On the formation energy and density of states near the Fermi level of crystals that contain scandium

Below are formation energy and density of states near the Fermi level of 6 crystals that contain scandium, all computed with r2SCAN-L using VASP 6.6.1.

```
crystal   structure  formation energy (eV/atom)  DOS within 0.2 eV of the Fermi level (states/eV per atom)
ScNbC2         R-3m                     -0.7868                                                      0.149
MgScAu2     Heusler                     -0.7043                                                      0.533
Sc3AlCu2     P4/mmm                     -0.3453                                                      0.632
MgScZn2     Heusler                     -0.3118                                                      0.357
MgScAg2     Heusler                     -0.2228                                                      0.697
MgScCu2     Heusler                     -0.2078                                                      0.666
```

MgScAg2 shows the highest density of states near the Fermi level here (0.697 states/eV per atom), while ScNbC2 shows the lowest (0.149 states/eV per atom). Where the density of states near the Fermi level is higher, the formation energy is usually higher too. This does not hold for MgScAu2 and MgScZn2. Although MgScAu2 has the higher density of states near the Fermi level (0.533 states/eV per atom against 0.357 states/eV per atom), its formation energy of -0.7043 eV/atom is lower than the -0.3118 eV/atom of MgScZn2. Going down the group, the density of states near the Fermi level changes direction: MgScCu2 0.666 states/eV per atom, MgScAg2 0.697 states/eV per atom, MgScAu2 0.533 states/eV per atom.